### Elastic constant C11, density, elastic constant C13 and elastic constant C12 across crystals that contain lithium

Listed here are 9 crystals that contain lithium together with their elastic constant C11, density, elastic constant C13 and elastic constant C12, each obtained from a PET-OMat-S calculation in UPET 0.3.1.

<table>
<tr><th>crystal</th><th>structure</th><th>C11 (GPa)</th><th>density (g/cm³)</th><th>C13 (GPa)</th><th>C12 (GPa)</th></tr>
<tr><td>KNaLi2Se2</td><td>P4mm</td><td>53.6</td><td>2.8</td><td>18</td><td>7.73</td></tr>
<tr><td>LiCl</td><td>wurtzite</td><td>36.6</td><td>1.7</td><td>18</td><td>19.55</td></tr>
<tr><td>Li6LaSc</td><td>R-3m</td><td>27.3</td><td>2.0</td><td>16</td><td>19.91</td></tr>
<tr><td>LiInTe2</td><td>R3m</td><td>38.3</td><td>4.6</td><td>11</td><td>25.23</td></tr>
<tr><td>Li6CoAs2</td><td>P-62m</td><td>84.7</td><td>3.1</td><td>7</td><td>28.38</td></tr>
<tr><td>LiIn2AgSe4</td><td>I-4</td><td>46.5</td><td>4.9</td><td>30</td><td>29.44</td></tr>
<tr><td>NaLiCu2Te2</td><td>P-3m1</td><td>81.0</td><td>5.4</td><td>15</td><td>36.65</td></tr>
<tr><td>Li2Sc2Sn</td><td>P4/mbm</td><td>62.5</td><td>3.7</td><td>34</td><td>48.01</td></tr>
<tr><td>LiRuP</td><td>P-62m</td><td>297.1</td><td>6.0</td><td>105</td><td>104.98</td></tr>
</table>

There is a broad tendency for the elastic constant C12 to follow the density, so that a higher density mostly comes with a higher elastic constant C12. Not every pair follows it, however. For LiIn2AgSe4 the density is 4.9 g/cm³ and for Li2Sc2Sn it is 3.7 g/cm³, so LiIn2AgSe4 has the higher density, but its elastic constant C12 of 29.44 GPa is lower than the 48.01 GPa found for Li2Sc2Sn. The density ranges from 1.7 g/cm³ for LiCl to 6.0 g/cm³ for LiRuP.